## Point defects in crystals that contain scandium: outward shift of the neighbours and maximum shift of a host atom

For 12 point defects in crystals that contain scandium, the outward shift of the neighbours and maximum shift of a host atom were calculated with PBEsol in VASP 6.6.1 and collected in the table below.

```
crystal	crystal structure	defect	mean outward shift of neighbours (Å)	max. shift of a host atom (Å)
Sc2AlInN4	P-4m2	Al vacancy, cell of 31 atoms	0.494	0.50
Sc2Sn2O7	Fd-3m	Sc vacancy, cell of 43 atoms	0.215	0.35
MgScB4	Pmmm	B vacancy (site 2 of 2), cell of 23 atoms	0.163	0.17
ScTaO4	Cmmm	Sc-on-Ta antisite, −1.6% biaxial strain in the (001) plane, cell of 24 atoms	0.089	0.11
Sc3AlN4	R-3m	Sc-on-Al antisite, cell of 32 atoms	0.065	0.07
ScAuGe	P6_3mc	Sc-on-Ge antisite, cell of 36 atoms	0.029	0.15
ScBiTe2Se	–	Bi vacancy, sheet, cell of 19 atoms	0.011	0.70
ScGa2InO6	P3m1	O vacancy (next to 1 Ga and 3 In), cell of 29 atoms	-0.031	0.23
ScTaZnRe	F-43m	Zn-on-Sc antisite, cell of 32 atoms	-0.053	0.11
ScAlN2	R-3m	Al-on-Sc antisite, cell of 28 atoms	-0.078	0.08
ScAl3O6	Cm	O vacancy (next to 1 Al and 2 Sc), cell of 29 atoms	-0.111	0.19
Sc4CCl4O	–	C-on-Cl antisite (site 1 of 2), sheet, cell of 20 atoms	-0.122	0.17
```

Sorting the crystals by outward shift of the neighbours left their values of maximum shift of a host atom without any clear pattern. No crystal in the table exceeded the Al vacancy in Sc2AlInN4 in outward shift of the neighbours, which came to 0.494 Å, and none fell below the C-on-Cl antisite in Sc4CCl4O, at -0.122 Å.